Computed formation energy and volume per atom across crystals that contain germanium

Here you will find 16 crystals that contain germanium together with their formation energy and volume per atom. Every value comes from a PBEsol calculation run in SIESTA 5.4.2.

| crystal | structure | formation energy (eV/atom) | volume per atom (Å³) |
|---|---|---|---|
| Si3Ge4Sn8Pb | P3m1 | 0.17 | 29.487 |
| GeSnTe2 | Cm | −0.22 | 28.990 |
| Si2Ge3Sn3 | P3m1 | 0.09 | 26.754 |
| Si4Ge3Sn3 | Imm2 | 0.10 | 25.254 |
| LiTlGe | P6_3mc | −0.06 | 22.120 |
| ZrTiSiGe | Pmm2 | −0.61 | 16.823 |
| HfGeSn4N8 | Pm | −0.23 | 15.816 |
| CoNiPt2Ge4 | Pm | −0.38 | 14.662 |
| Ni4Si3Ge3 | P-6m2 | −0.30 | 13.743 |
| Ni4SiGe3 | Pm | −0.37 | 12.820 |
| Si2Ge3SnN8 | Pm | −0.48 | 12.573 |
| Sc2Ge2O7 | C2/m | −2.57 | 12.543 |
| V4Ni4Si3Ge | Pm | −0.58 | 12.168 |
| TaAlGe2O6 | P4/mmm | −2.10 | 11.447 |
| Mg3Si2GeN6 | P31m | −0.91 | 11.401 |
| Co4Si3Ge | R3 | −0.60 | 10.966 |

Looking at volume per atom and formation energy side by side, most crystals with a larger volume per atom also show a higher formation energy. An example that goes the other way: the volume per atom of ZrTiSiGe (16.823 Å³) is larger than that of Ni4SiGe3 (12.820 Å³), and still ZrTiSiGe has a lower formation energy, −0.61 eV/atom compared with −0.37 eV/atom. Of all entries, Co4Si3Ge has the smallest volume per atom and Si3Ge4Sn8Pb the largest, at 10.966 Å³ and 29.487 Å³ respectively. With a volume per atom of 12.573 Å³ for Si2Ge3SnN8 and 12.543 Å³ for Sc2Ge2O7, the two are almost equal in volume per atom. Their formation energy values, −0.48 eV/atom and −2.57 eV/atom, are not. Averaged over the 6 crystals that contain tin, the volume per atom is 23.146 Å³. For the remaining crystals it is 13.869 Å³.